# Computed data for crystals of space group P4_2/nmc: band gaps

The table lists the calculated band gaps of 7 crystals of space group P4_2/nmc, obtained with PBE in VASP. All crystal structures were relaxed beforehand with PBEsol. The mean atomic mass is not computed but derived from the chemical formula.

```
crystal  mean atomic mass (u)  band gap (eV)
HfO2                     70.2           4.65
CsScCl4                  53.3           4.62
ZrO2                     41.1           4.06
TiO2                     26.6           2.43
ZrSe2                    83.1           0.43
TiSe2                    68.6           0.00
Al4Te                    47.1           0.00
```

The data show no clear connection between the band gap and the mean atomic mass. Going down the group in TiO2 2.43 eV, ZrO2 4.06 eV, HfO2 4.65 eV, with only one element replaced, the band gap increases throughout.